For 6 crystals that contain mercury, the formation energy and maximum zone-centre phonon frequency without LO shift were calculated with PET-MAD-S 1.6, using UPET. The results are given in the following table. Unlike the other columns, the mean atomic mass was not calculated but derived from the formula.

| crystal | formation energy (eV/atom) | mean atomic mass (u) | max. phonon at Γ, no LO shift (cm⁻¹) |
|---|---|---|---|
| CaHgH3 (R3c) | -0.088 | 48.74 | 1150.04 |
| ZnHgSe2 (P6_3mc) | -0.531 | 105.98 | 227.28 |
| Cd5HgTeSe5 (Cm) | -0.641 | 107.09 | 185.56 |
| Cd5HgTe6 (C2/m) | -0.368 | 127.35 | 180.29 |
| Hg2AsCl (R3m) | -0.231 | 127.89 | 197.86 |
| Hg2PBr (R3m) | -0.181 | 128.01 | 301.34 |

A higher formation energy mostly goes together with a higher maximum zone-centre phonon frequency without LO shift in this table. An exception is found in Cd5HgTe6 and ZnHgSe2: the formation energy of Cd5HgTe6 is higher (-0.368 eV/atom against -0.531 eV/atom), but its maximum zone-centre phonon frequency without LO shift of 180.29 cm⁻¹ is lower than the 227.28 cm⁻¹ of ZnHgSe2. The highest maximum zone-centre phonon frequency without LO shift in the table is that of CaHgH3, at 1150.04 cm⁻¹, and the lowest is that of Cd5HgTe6, at 180.29 cm⁻¹.